**Exercise: mean nearest-neighbour distance, Debye temperature and phonon-limited resistivity at 300 K for crystals that contain tungsten**

We look at 11 crystals that contain tungsten. The table gives their mean nearest-neighbour distance, Debye temperature and phonon-limited resistivity at 300 K. The values were calculated in the unnamed code with PBEsol.

| crystal | structure | mean nearest-neighbour distance (Å) | elastic Debye temperature (K) | resistivity from phonons at 300 K (μΩ cm) |
|---|---|---|---|---|
| ZrHf2WN4 | P3m1 | 2.194 | 490 | 80.30 |
| Ta2WMoC4 | Pmm2 | 2.207 | 578 | 57.02 |
| ZrAl6W | P4/mmm | 2.723 | 527 | 53.39 |
| Zr2WSi2 | P4/mbm | 2.549 | 490 | 35.68 |
| AlCuW | Imma | 2.526 | 474 | 28.69 |
| TaWSi2Ge2 | Amm2 | 2.668 | 514 | 13.67 |
| PtIrW2 | Pmm2 | 2.728 | 411 | 12.06 |
| IrW | Pmma | 2.712 | 420 | 10.39 |
| AlCo2W | P4/mmm | 2.475 | 516 | 9.35 |
| TaW7 | Im-3m | 2.742 | 373 | 4.24 |
| NbW4 | R-3m | 2.738 | 371 | 4.23 |

Sort the crystals by phonon-limited resistivity at 300 K. The Debye temperature then mostly grows as well. So a higher phonon-limited resistivity at 300 K tends to mean a higher Debye temperature. Compare AlCuW and AlCo2W. The phonon-limited resistivity at 300 K is higher for AlCuW, 28.69 μΩ cm against 9.35 μΩ cm. Still, the Debye temperature of AlCuW is lower, 474 K against 516 K. Ta2WMoC4 has the highest Debye temperature in the table, 578 K. The lowest Debye temperature belongs to NbW4, with 371 K.